# Crystals of space group P-4m2 that contain nitrogen compared by Poisson's ratio and lattice parameter a

This table gives the Poisson's ratio and lattice parameter a of 8 crystals of space group P-4m2 that contain nitrogen. The figures were calculated, using PBEsol within Quantum ESPRESSO.

```
crystal  Poisson's ratio  a (Å)
B2PN               0.146  2.886
AlBN2              0.227  2.796
GaAlN2             0.259  3.143
Ga2PN              0.267  3.523
Al2PN              0.293  3.477
Ga2AsN             0.300  3.588
KYMgN2             0.311  4.107
In2PN              0.330  3.841
```

The Poisson's ratio and the lattice parameter a tend to rise together: a higher Poisson's ratio mostly goes with a larger lattice parameter a. Compare AlBN2 with B2PN. The Poisson's ratio is 0.227 for AlBN2 and 0.146 for B2PN, so AlBN2 has the higher Poisson's ratio, but its lattice parameter a is smaller: 2.796 Å against 2.886 Å. For the Poisson's ratio, the extremes are In2PN (0.330) and B2PN (0.146), the former being the highest and the latter the lowest.